**Table of net spin moments per atom for crystals that contain phosphorus**

My calculations with MS2 in VASP gave the net spin moments per atom of the 8 crystals that contain phosphorus shown in the table. The atomic positions and cell shapes come from a relaxation that I had done before with PBEsol. The mean atomic mass in the table is not a result of my calculations. It follows directly from the formula of each crystal.

```
crystal,structure,net moment per atom (μB),mean atomic mass (u)
BaMoP2O8,C2/m,0.17,35
BaMoAsPO8,Cm,0.17,39
MnFe4B2P,I4/mcm,1.14,41
LaEuVPO8,I-4m2,0.50,42
Mn3Ni3AsP2,P-6,0.84,53
VMnP2Br2,Pm,0.52,55
GdZnPO,R-3m,1.75,67
Mn3Pd3AsP2,P-6,1.24,69
```

Crystals with a higher mean atomic mass mostly have a larger net spin moment per atom as well, though this is a tendency and not a strict rule. I noticed at least one case that does not fit. With 55 u, the mean atomic mass of VMnP2Br2 is higher than the 41 u of MnFe4B2P, but the net spin moment per atom of VMnP2Br2 is smaller, at 0.52 μB against 1.14 μB.